# Elastic constant C11, elastic constant C12 and lattice parameter a of crystals of space group Pm-3n

11 crystals of space group Pm-3n were calculated with PET-OMat-S in UPET. The table gives their elastic constant C11, elastic constant C12 and lattice parameter a.

```
crystal  C11 (GPa)  C12 (GPa)   a (Å)
OsRe3          582     225.92  4.9442
CoMo3          423     149.51  4.8762
Mo3Ge          386     147.44  4.9550
Nb3Co          372      87.05  5.0914
Mn3Ge          269     101.54  4.5432
Ta3Ga          242     141.71  5.1985
MoGe3          228      64.64  5.0539
NbGe3          216      61.76  5.1649
Nb3Al          180     125.49  5.2129
TiGe3          156      55.86  5.1573
Ga3Au           58      53.00  5.3141
```

Of all entries, OsRe3 reaches the highest elastic constant C11 (582 GPa), while Ga3Au has the lowest (58 GPa). A higher elastic constant C11 tends to go with a higher elastic constant C12 in this set. Counterexample: Nb3Co, elastic constant C11 372 GPa, elastic constant C12 87.05 GPa, against Ta3Ga, elastic constant C11 242 GPa, elastic constant C12 141.71 GPa. The elastic constant C11 is higher for Nb3Co, the elastic constant C12 lower. Another case is MoGe3 against Nb3Al. The elastic constant C11 is 228 GPa for MoGe3 and 180 GPa for Nb3Al, so MoGe3 has the higher elastic constant C11. Its elastic constant C12, however, is lower, at 64.64 GPa compared with 125.49 GPa for Nb3Al.